This table covers 11 films that contain phosphorus. Its columns show the ionisation energy, surface energy and band gap. Each value is the result of a calculation with PBEsol, done in GPAW.

| crystal | crystal structure | film | ionisation energy (eV) | surface energy (J/m²) | band gap (eV) |
|---|---|---|---|---|---|
| Hg2PBr(11-20) | R3m | 4.3 Å | 5.8 | 0.09 | 1.93 |
| AlGa2P3(11-20) | P3m1 | 3.9 Å | 5.7 | 0.78 | 1.97 |
| MgSiP2(010) | Pna2_1 | 12.1 Å | 5.6 | 0.75 | 1.64 |
| AlIn2P2N(11-20) | P3m1 | 3.8 Å | 5.6 | 0.61 | 1.83 |
| AlInSbP(11-20) | P3m1 | 4.2 Å | 5.5 | 0.50 | 1.70 |
| Al5InAs3P3(010) | Cm | 17.9 Å | 5.3 | 0.85 | 0.85 |
| AlIn2P3(010) | Imm2 | 12.2 Å | 5.3 | 0.72 | 1.21 |
| Al2In3SbP4(010) | Cm | 8.2 Å | 5.3 | 0.66 | 1.20 |
| In2PBr(100) | Pmn2_1 | 4.1 Å | 5.2 | 0.14 | 0.81 |
| In2AsP(110) | I-42d | 8.4 Å | 5.1 | 0.61 | 1.06 |
| KTiPBr(11-20) | R3m | 3.8 Å | 3.1 | 0.35 | 0.26 |

Sort the crystals by band gap, and the ionisation energy mostly climbs along with it. AlGa2P3(11-20) and Hg2PBr(11-20) go against the trend. The band gap is 1.97 eV for AlGa2P3(11-20) and 1.93 eV for Hg2PBr(11-20). But the ionisation energy is 5.7 eV for AlGa2P3(11-20) and 5.8 eV for Hg2PBr(11-20), so it is lower for AlGa2P3(11-20). AlGa2P3(11-20) has the largest band gap in the table, at 1.97 eV. KTiPBr(11-20) has the smallest, at 0.26 eV.